None of the numbers below were measured. The band gaps of these 9 crystals that contain oxygen were calculated with WC in ABINIT. The crystal structures were relaxed beforehand with r2SCAN, a different method from the one used for these values. The average atomic mass comes from the chemical formula rather than from the calculations.

| crystal | structure | band gap (eV) | mean atomic mass (u) |
|---|---|---|---|
| CrReO6 | P4/mmm | 0.000 | 41.77 |
| PbTiO3 | P4mm | 1.765 | 60.61 |
| Sr2HfTiO6 | P4/mmm | 1.828 | 49.76 |
| BaTiO3 | R3m | 2.297 | 46.64 |
| La2MgO4 | I4/mmm | 2.375 | 52.30 |
| Sc2Si2O7 | Fd-3m | 3.767 | 23.46 |
| BaSO4 | Cmcm | 5.804 | 38.90 |
| CO2 | P6_222 | 6.272 | 14.67 |
| BeO | P4_2/mnm | 7.121 | 12.51 |

BeO has the largest band gap in the table, at 7.121 eV, and CrReO6 the smallest, at 0.000 eV. Crystals with a larger band gap tend to have a lower mean atomic mass, though not in every case. The trend does not hold for La2MgO4 and CrReO6. With 2.375 eV against 0.000 eV, La2MgO4 is the one whose band gap is larger, but its mean atomic mass is higher (52.30 u against 41.77 u). Split the table in two. The 3 crystals that contain titanium average 1.963 eV in band gap, the others 4.223 eV. WC typically underestimates band gaps compared with measurements.